### Electron affinity, band gap, mean nearest-neighbour distance and ionisation energy for a set of single layers

Listed below are 6 single layers. For each, the electron affinity, band gap, mean nearest-neighbour distance and ionisation energy were obtained by calculation with rev-vdW-DF2 in Quantum ESPRESSO.

```
crystal     electron affinity (eV)  band gap (eV)  mean nearest-neighbour distance (Å)  ionisation energy (eV)
CdBr2                        4.198          3.169                                2.801                     7.4
TlAuI4                       5.427          0.697                                2.820                     6.1
Ge2Sb2Se5                    4.863          0.616                                2.806                     5.5
AlTe                         3.313          1.861                                2.615                     5.2
Tl2O                         3.993          1.001                                2.553                     5.0
GeSnSb4Te8                   4.363          0.564                                3.018                     4.9
```

Of all crystals listed, CdBr2 has the largest band gap (3.169 eV) and GeSnSb4Te8 the smallest (0.564 eV). The band gap and the mean nearest-neighbour distance tend to move in opposite directions across the table. The tendency does not hold for CdBr2 and Tl2O. With a band gap of 3.169 eV, CdBr2 exceeds Tl2O (1.001 eV), but the mean nearest-neighbour distance of CdBr2, 2.801 Å, is larger than that of Tl2O, 2.553 Å.